Band gaps for a set of crystals of space group Amm2

Below are band gaps of 10 crystals of space group Amm2, calculated with rSCAN using VASP 6.6.1. Before these calculations, all structures had been relaxed with PBEsol. Only the mean atomic mass is not calculated. It is fixed by the formula.

| crystal | mean atomic mass (u) | band gap (eV) |
|---|---|---|
| CsPbI3 | 144.2 | 1.7 |
| HfTiPb2S6 | 83.3 | 0.8 |
| TaNbN2 | 75.5 | 0.0 |
| TaVN2 | 65.0 | 0.0 |
| Fe3Co4Ni | 57.7 | 0.0 |
| MgZn | 44.8 | 0.0 |
| Mg6SnAs | 42.4 | 0.0 |
| Sc2InN3 | 41.1 | 1.5 |
| Si15Ge | 30.9 | 0.7 |
| NbAlF8 | 27.2 | 4.7 |

The band gap and the mean atomic mass of these crystals vary independently, as far as the table shows.